Calculated maximum atomic spin moment and maximum gap near the Fermi level of point defects in crystals that contain tin

We calculated the maximum atomic spin moment and maximum gap near the Fermi level of 9 point defects in crystals that contain tin with LDA, using CP2K, and collect the results in the table below. The geometries underlying these results were relaxed with PBEsol in a preceding step.

```json
[
  {"crystal": "Si2Ge3SnN8", "crystal structure": "R3m", "defect": "Ge vacancy, cell of 27 atoms", "max. spin moment of an atom (μB)": 0.737, "max. gap near the Fermi level (eV)": 0.8},
  {"crystal": "SnSiO4", "crystal structure": "Cmmm", "defect": "Sn vacancy, +1.5% biaxial strain in the (001) plane, cell of 23 atoms", "max. spin moment of an atom (μB)": 0.000, "max. gap near the Fermi level (eV)": 1.8},
  {"crystal": "Mg2SiSnN4", "crystal structure": "I-4", "defect": "Mg vacancy (site 2 of 2), cell of 31 atoms", "max. spin moment of an atom (μB)": 0.523, "max. gap near the Fermi level (eV)": 1.2},
  {"crystal": "GeSnO4", "crystal structure": "Cmmm", "defect": "V-doped, cell of 24 atoms", "max. spin moment of an atom (μB)": 1.072, "max. gap near the Fermi level (eV)": 0.8},
  {"crystal": "Si2SnO6", "crystal structure": "C2", "defect": "In-doped, cell of 36 atoms", "max. spin moment of an atom (μB)": 0.165, "max. gap near the Fermi level (eV)": 3.2},
  {"crystal": "SnO2", "crystal structure": "P4_2/mnm", "defect": "N-doped, −0.8% biaxial strain in the (001) plane, cell of 24 atoms", "max. spin moment of an atom (μB)": 0.933, "max. gap near the Fermi level (eV)": 0.7},
  {"crystal": "MgSnO3", "crystal structure": "R-3", "defect": "Na-doped, cell of 40 atoms", "max. spin moment of an atom (μB)": 0.101, "max. gap near the Fermi level (eV)": 2.5},
  {"crystal": "K4SnTe4", "crystal structure": "P-43m", "defect": "6.25% As", "max. spin moment of an atom (μB)": 0.774, "max. gap near the Fermi level (eV)": 0.4},
  {"crystal": "SnC", "crystal structure": "P6_3mc", "defect": "H interstitial, cell of 33 atoms", "max. spin moment of an atom (μB)": 0.474, "max. gap near the Fermi level (eV)": 1.1}
]
```

Values of the maximum atomic spin moment span the interval between 0.000 μB, found for the Sn vacancy in SnSiO4, and 1.072 μB, found for V-doped GeSnO4. The maximum gap near the Fermi level and the maximum atomic spin moment are inversely correlated: where the maximum gap near the Fermi level is larger, the maximum atomic spin moment is usually smaller. For V-doped GeSnO4 and K4SnTe4 with 6.25% As the trend is reversed: V-doped GeSnO4 has the larger maximum gap near the Fermi level of the two (0.8 eV against 0.4 eV), while its maximum atomic spin moment is larger (1.072 μB against 0.774 μB).